For 19 films that contain strontium we compute the minimum direct gap, electron affinity and ionisation energy with HSE06@PBE, using GPAW, and collect the results in the table below. Before these calculations, we relax the crystal structures with r2SCAN.

| crystal | crystal structure | film | minimum direct gap (eV) | electron affinity (eV) | ionisation energy (eV) |
|---|---|---|---|---|---|
| SrGaSiH(11-20) | P3m1 | 6.3 Å | 1.0 | 3.7 | 4.135 |
| SrC2(110) | I4/mmm | 5.8 Å | 3.8 | 2.3 | 5.535 |
| Sr2PdO3(001) | Immm | 6.4 Å | 2.1 | 2.1 | 4.170 |
| SrHBr(100) | P4/nmm | 8.4 Å | 4.8 | 1.3 | 6.135 |
| SrWO4(001) | I4_1/a | 5.9 Å | 6.3 | 1.9 | 8.263 |
| Sr2HfSiO6(110) | Fm-3m | 10.9 Å | 2.9 | 3.4 | 6.332 |
| SrCaZn4P4(010) | C2/m | 8.0 Å | 2.0 | 2.5 | 4.500 |
| BaSrTe2(001) | – | 13 Å, Ba at the surface | 2.3 | 2.2 | 4.491 |
| SrCl2(100) | Pnnm | 16.5 Å | 6.4 | 2.1 | 8.493 |
| SrCaOsH6(110) | F-43m | 5.2 Å | 3.2 | 1.5 | 4.637 |
| KSrCO3F(11-20) | P-6m2 | 13.1 Å | 5.3 | 1.5 | 6.856 |
| SrZn2N2(11-20) | P-3m1 | 7.1 Å | 1.4 | 2.8 | 4.244 |
| SrH2(001) | Pnma | 10.8 Å | 4.0 | 1.0 | 5.052 |
| Sr2MgWO6(100) | I4/m | 8.2 Å | 3.7 | 2.9 | 6.565 |
| SrSO3(010) | P2_1/m | 7.9 Å | 5.7 | 1.4 | 6.609 |
| Sr3P4(010) | Fdd2 | 8.6 Å | 1.7 | 1.8 | 3.517 |
| SrS(110) | rock salt | 4.2 Å | 3.5 | 1.8 | 5.302 |
| SrMgSe2(110) | P4/mmm | 11.8 Å | 2.0 | 3.1 | 5.095 |
| SrSnS2(010) | P2_1/c | 11.7 Å | 2.3 | 2.0 | 4.243 |

The ionisation energy and the minimum direct gap largely move together: where the ionisation energy is higher, the minimum direct gap is usually larger too. One exception concerns Sr2HfSiO6(110) and SrH2(001): Sr2HfSiO6(110) has the higher ionisation energy, 6.332 eV compared with 5.052 eV, but its minimum direct gap, 2.9 eV, is smaller than the 4.0 eV of SrH2(001). SrCaZn4P4(010) and SrSnS2(010) form a further exception. SrCaZn4P4(010) has the higher ionisation energy (4.500 eV against 4.243 eV), but its minimum direct gap of 2.0 eV is smaller than the 2.3 eV of SrSnS2(010).